Here we look at 11 crystals that contain silicon. For each one, the formation energy, volume per atom and density of states near the Fermi level were calculated with PBEsol, using the unnamed code.

| crystal | structure | formation energy (eV/atom) | volume per atom (Å³) | DOS within 0.2 eV of the Fermi level (states/eV per atom) |
|---|---|---|---|---|
| Si5C3 | P3m1 | 0.1008 | 12.112 | 0.2 |
| HfTaSiC | R3m | -0.5998 | 14.431 | 0.6 |
| NiPt3SiGe3 | Pm | -0.5267 | 15.133 | 0.3 |
| Si5Pb3 | Cm | 0.2890 | 24.546 | 0.3 |
| NbSi2C3 | P3m1 | 0.0254 | 11.547 | 0.5 |
| AlAgSi | P4/nmm | 0.1469 | 16.751 | 0.3 |
| HfTi3Si4 | Pmmm | -0.5830 | 14.868 | 0.5 |
| VWSiC | Pmm2 | -0.1242 | 12.281 | 0.6 |
| SiGe2C | P3m1 | 0.4377 | 15.939 | 0.2 |
| SiC | WC type | 0.9617 | 8.946 | 0.3 |
| ZrMoSiC | R3m | -0.4524 | 14.198 | 0.4 |

Of the crystals in the table, SiC has the highest formation energy, at 0.9617 eV/atom, and HfTaSiC has the lowest, at -0.5998 eV/atom. There is a tendency here: the higher the formation energy, the lower the density of states near the Fermi level. It does not hold for every pair. Not every pair follows this. The density of states near the Fermi level of NbSi2C3 (0.5 states/eV per atom) is higher than that of NiPt3SiGe3 (0.3 states/eV per atom), even though NbSi2C3 has a higher formation energy, 0.0254 eV/atom against -0.5267 eV/atom.